Maximum gap near the Fermi level and substitution energy across point defects in crystals that contain selenium

I ran PBE+D3(BJ) calculations in VASP for 11 point defects in crystals that contain selenium, and the table collects the resulting maximum gap near the Fermi level and substitution energy.

```
crystal   crystal structure                                                                defect  max. gap near the Fermi level (eV)  substitution energy (eV)
HfSe2             CdI2 type  In-doped, −1.5% biaxial strain in the (0001) plane, cell of 27 atoms                                0.25                     3.588
ZrSeS                  C2/m                                             P-doped, cell of 36 atoms                                0.29                     2.471
GaInSe2                  Pm                                            Mg-doped, cell of 32 atoms                                0.30                    -0.082
InSe                    R3m                                             S-doped, cell of 28 atoms                                0.31                    -0.199
WMoTeSe3               P3m1                                            In-doped, cell of 24 atoms                                0.35                     3.447
WMoSe2S2                 Pm                                            As-doped, cell of 24 atoms                                0.45                     1.399
Mo2TeSe3               P3m1  Sb-doped, −1.5% biaxial strain in the (0001) plane, cell of 54 atoms                                0.46                     1.782
WSe2               P6_3/mmc                                             P-doped, cell of 24 atoms                                0.55                     1.139
WTeSe                 P-6m2                                            Bi-doped, cell of 24 atoms                                0.59                     2.209
MoSeS                  C2/m                                            Te-doped, cell of 24 atoms                                0.71                     1.276
Al2SeS                P-6m2                                            Hg-doped, cell of 32 atoms                                1.07                     1.792
```

Of all the entries, Hg-doped Al2SeS comes out with the largest maximum gap near the Fermi level (1.07 eV) and In-doped HfSe2 with the smallest (0.25 eV). The maximum gap near the Fermi level does not say much about the substitution energy here. The two do not follow any clear pattern. Splitting the table helps here: the 4 crystals that contain sulfur average 0.63 eV in maximum gap near the Fermi level, the others 0.40 eV. The defect energies are for neutral defects, with atoms exchanged with the pure elements.